# Results for the density of states near the Fermi level, defect formation energy and maximum shift of a host atom of point defects in crystals that contain platinum

We calculated the density of states near the Fermi level, defect formation energy and maximum shift of a host atom of 10 point defects in crystals that contain platinum with PBE, using VASP, and collected the results in the table below.

| crystal | crystal structure | defect | DOS within 0.4 eV of the Fermi level (states/eV per atom) | defect formation energy (eV) | max. shift of a host atom (Å) |
|---|---|---|---|---|---|
| Ni2Pt | CdI2 type | Ni-on-Pt antisite, cell of 27 atoms | 1.49 | 0.017 | 0.034 |
| InPt5As | P4/mmm | Pt-on-As antisite, cell of 28 atoms | 0.50 | 2.102 | 0.088 |
| ZnPt5P | P4/mmm | Pt interstitial, cell of 29 atoms | 0.46 | 3.523 | 1.671 |
| AlPt | P2_13 | Al-on-Pt antisite, cell of 32 atoms | 0.18 | 3.968 | 0.142 |
| CaPt3O4 | Pm-3n | O vacancy, cell of 31 atoms | 0.30 | 2.649 | 0.261 |
| PtSi | Pnma | Si interstitial, cell of 33 atoms | 0.33 | 6.024 | 0.342 |
| Al4CuPt | I422 | Cu-on-Al antisite, cell of 24 atoms | 0.39 | 0.703 | 0.135 |
| MnPt3 | Cu3Au type | Mn vacancy, cell of 31 atoms | 0.89 | 2.167 | 0.027 |
| PdPtSi2 | Pmn2_1 | Si interstitial, cell of 33 atoms | 0.31 | 3.752 | 1.884 |
| PtSb | NiAs type | Sb interstitial, cell of 33 atoms | 0.50 | 3.480 | 2.191 |

The calculations placed the Ni-on-Pt antisite in Ni2Pt at the top of the range in density of states near the Fermi level, with 1.49 states/eV per atom, and the Al-on-Pt antisite in AlPt at the bottom, with 0.18 states/eV per atom. Crystals with a higher density of states near the Fermi level mostly showed a lower defect formation energy. The tendency did not hold for the Sb interstitial in PtSb compared with the Cu-on-Al antisite in Al4CuPt: with a higher density of states near the Fermi level (0.50 states/eV per atom against 0.39 states/eV per atom), the Sb interstitial in PtSb had a higher defect formation energy, 3.480 eV against 0.703 eV. The defects were treated as neutral, and their energies refer to atoms exchanged with the pure elements.